A data brief on crystals of three elements: effective electron mass, effective hole mass and band gap

The effective electron mass, effective hole mass and band gap shown for the following 7 crystals of three elements were obtained by calculation, with MVS as the method and VASP as the code. The structures used here come from an earlier relaxation with r2SCAN. The column for mean atomic mass needs no calculation, since the formula determines it.

| crystal | structure | mean atomic mass (u) | electron mass (mₑ) | hole mass (mₑ) | band gap (eV) |
|---|---|---|---|---|---|
| NaGaS2 | I-42d | 39 | 0.3 | 0.7 | 3.955 |
| SrCaO2 | P-3m1 | 40 | 0.6 | 1.2 | 3.929 |
| SiSn2N4 | P2_1/m | 46 | 0.3 | 1.6 | 2.104 |
| HfSi3C4 | Amm2 | 39 | 0.4 | 1.5 | 1.384 |
| NbRhPb | half-Heusler | 134 | 0.2 | 0.4 | 0.859 |
| NbRhGe | half-Heusler | 89 | 0.2 | 0.4 | 0.829 |
| NbRhSi | half-Heusler | 75 | 0.2 | 0.4 | 0.680 |

As a rule, the effective electron mass is larger where the band gap is larger, though the trend is not strict. One exception is NaGaS2. Its band gap of 3.955 eV is larger than the 1.384 eV of HfSi3C4, but its effective electron mass, 0.3 mₑ, is smaller than that of HfSi3C4, 0.4 mₑ.